The table lists 11 films with (001) faces that contain sulfur with their surface energy, minimum direct gap and mean nearest-neighbour distance. All values were calculated with PBEsol in VASP.

```json
[
  {"crystal": "RbSO2F(001)", "crystal structure": "P2_1/m", "film": "20.4 Å", "surface energy (J/m²)": 0.07, "minimum direct gap (eV)": 4.040, "mean nearest-neighbour distance (Å)": 1.8301},
  {"crystal": "MgS(001)", "crystal structure": "rock salt", "film": "7.8 Å", "surface energy (J/m²)": 0.51, "minimum direct gap (eV)": 3.194, "mean nearest-neighbour distance (Å)": 2.5417},
  {"crystal": "ZnS(001)", "crystal structure": "P4_2/mnm", "film": "7.6 Å", "surface energy (J/m²)": 0.54, "minimum direct gap (eV)": 2.626, "mean nearest-neighbour distance (Å)": 2.2421},
  {"crystal": "CaS(001)", "crystal structure": "rock salt", "film": "11.3 Å", "surface energy (J/m²)": 0.49, "minimum direct gap (eV)": 2.301, "mean nearest-neighbour distance (Å)": 2.7903},
  {"crystal": "SnS2(001)", "crystal structure": "Fd-3m", "film": "5.2 Å", "surface energy (J/m²)": 0.38, "minimum direct gap (eV)": 1.389, "mean nearest-neighbour distance (Å)": 2.4716},
  {"crystal": "KHgS(001)", "crystal structure": "C2/m", "film": "7.1 Å", "surface energy (J/m²)": 0.17, "minimum direct gap (eV)": 1.351, "mean nearest-neighbour distance (Å)": 2.8126},
  {"crystal": "PbS(001)", "crystal structure": "rock salt", "film": "18.0 Å", "surface energy (J/m²)": 0.25, "minimum direct gap (eV)": 0.866, "mean nearest-neighbour distance (Å)": 2.7865},
  {"crystal": "Na2CdSnS4(001)", "crystal structure": "I-42m", "film": "6.6 Å", "surface energy (J/m²)": 0.67, "minimum direct gap (eV)": 0.664, "mean nearest-neighbour distance (Å)": 2.5288},
  {"crystal": "BaZrS3(001)", "crystal structure": "Pnma", "film": "3.5 Å", "surface energy (J/m²)": 0.89, "minimum direct gap (eV)": 0.645, "mean nearest-neighbour distance (Å)": 2.5635},
  {"crystal": "Ir2SbAsS2(001)", "crystal structure": "P2_1", "film": "5.9 Å", "surface energy (J/m²)": 1.29, "minimum direct gap (eV)": 0.477, "mean nearest-neighbour distance (Å)": 2.3509},
  {"crystal": "OsS2(001)", "crystal structure": "Pa-3", "film": "11.2 Å", "surface energy (J/m²)": 1.63, "minimum direct gap (eV)": 0.388, "mean nearest-neighbour distance (Å)": 2.2536}
]
```

On the whole, the minimum direct gap is smaller where the surface energy is higher. This is a tendency, not a law. Not every pair follows this. MgS(001) has a surface energy of 0.51 J/m², and KHgS(001) one of 0.17 J/m². The minimum direct gap of MgS(001) is larger, however, at 3.194 eV compared with 1.351 eV. ZnS(001) is a further exception. Its surface energy is higher than that of PbS(001), 0.54 J/m² against 0.25 J/m². Yet its minimum direct gap is larger, 2.626 eV against 0.866 eV. The minimum direct gap spans a range from 0.388 eV for OsS2(001) to 4.040 eV for RbSO2F(001).